Mean nearest-neighbour distance, density and extinction coefficient at 589 nm for a set of crystals that contain tantalum

The following table gathers 8 crystals that contain tantalum, together with their mean nearest-neighbour distance, density and extinction coefficient at 589 nm as calculated at the SCAN level in VASP 6.6.1. The column with the mean atomic mass is derived from the formula and does not come from the calculations.

```
crystal     structure  mean atomic mass (u)  mean nearest-neighbour distance (Å)  density (g/cm³)  extinction coefficient at 589 nm
ScTaSn2O6       Fm-3m                    56                               2.1606             7.02                               0.0
Zr2TiTaN2        Amm2                    73                               2.1492             8.46                               2.8
BaTa2Bi2O9     I4/mmm                    76                               2.1105             9.24                               0.0
Ta2PbBi2O9     I4/mmm                    81                               2.1035            10.00                               0.0
TaP            I4_1md                   106                               2.5128            11.35                               2.3
TaAg3          P4/mmm                   126                               2.7457            12.08                               3.6
TaAg        CsCl type                   144                               2.8183            13.92                               3.1
Ta7Ag           Im-3m                   172                               2.8231            16.47                               4.2
```

Crystals with a higher extinction coefficient at 589 nm tend to have a larger mean nearest-neighbour distance as well. Not every pair follows the trend. Compare Zr2TiTaN2 and ScTaSn2O6: the extinction coefficient at 589 nm is 2.8 for Zr2TiTaN2 and 0.0 for ScTaSn2O6, while the mean nearest-neighbour distance is 2.1492 Å and 2.1606 Å, so here the mean nearest-neighbour distance is smaller for the crystal whose extinction coefficient at 589 nm is higher. If we split the table into the 3 crystals that contain oxygen and the remaining ones, the mean extinction coefficient at 589 nm is 0.0 for the first group and 3.2 for the second.

Whether all of these crystals can be made is not something these calculations reveal, and some exist only on paper.